The volume per atom, elastic constant C44 and Young's modulus given below for 9 crystals of the ReO3 type come from calculations with PBE in CP2K 2026.2.

| crystal | volume per atom (Å³) | C44 (GPa) | Young's modulus (GPa) |
|---|---|---|---|
| ReO3 | 13.291 | 73 | 337 |
| WO3 | 13.800 | 72 | 332 |
| OsO3 | 13.177 | 69 | 314 |
| MoO3 | 14.054 | 60 | 281 |
| WSe3 | 30.208 | 17 | 83 |
| YF3 | 20.962 | 10 | 75 |
| YBr3 | 43.329 | 7 | 38 |
| YCl3 | 36.613 | 7 | 43 |
| YH3 | 18.531 | 3 | 38 |

Of all the crystals listed, YBr3 has the largest volume per atom (43.329 Å³) and OsO3 the smallest (13.177 Å³). The volume per atom and the Young's modulus broadly move in opposite directions: a larger volume per atom usually comes with a lower Young's modulus. A counterexample is WSe3, whose volume per atom (30.208 Å³) is larger than that of YH3 (18.531 Å³) but whose Young's modulus (83 GPa) is higher than the value for YH3 (38 GPa). Going down the group in the series YF3 20.962 Å³, YCl3 36.613 Å³, YBr3 43.329 Å³, the volume per atom rises at every step.

Because PBE usually overestimates volumes slightly, the densities it gives are slightly too low.